### Minimum direct gaps of crystals of space group Fm-3m

We ran GLLB-SC calculations in GPAW for 13 crystals of space group Fm-3m and report their minimum direct gaps in the following table. All structures were first relaxed with PBEsol and then used as they were. The column with the mean atomic mass needs no calculation, since the formula fixes it.

| crystal | mean atomic mass (u) | minimum direct gap (eV) |
|---|---|---|
| Li6MgF8 | 15 | 14.4 |
| Rb2SiF6 | 35 | 13.5 |
| BaCaTi2O6 | 37 | 3.9 |
| Sr2TiSnO6 | 44 | 5.6 |
| Ba2ZrTiO6 | 51 | 4.7 |
| Rb2AgSbCl6 | 61 | 3.3 |
| Rb2ScTlCl6 | 63 | 5.4 |
| Cs2TeCl6 | 67 | 4.3 |
| Cs2AgSbCl6 | 71 | 3.3 |
| Rb2TlSbCl6 | 71 | 2.2 |
| Cs2TeBr6 | 97 | 3.4 |
| Cs2AgSbI6 | 126 | 1.7 |
| Cs2TeI6 | 128 | 2.5 |

In most cases, the crystal with the higher mean atomic mass has the smaller minimum direct gap. Compare Rb2ScTlCl6 and BaCaTi2O6: Rb2ScTlCl6 has a higher mean atomic mass, 63 u against 37 u, and still its minimum direct gap of 5.4 eV is larger than the 3.9 eV of BaCaTi2O6. The mean minimum direct gap is 2.6 eV among the 4 crystals that contain antimony and 6.4 eV among all others. Down one group (Cs2TeCl6 4.3 eV, Cs2TeBr6 3.4 eV, Cs2TeI6 2.5 eV), the minimum direct gap decreases without exception. Of all entries, Li6MgF8 has the largest minimum direct gap (14.4 eV), while Cs2AgSbI6 has the smallest (1.7 eV).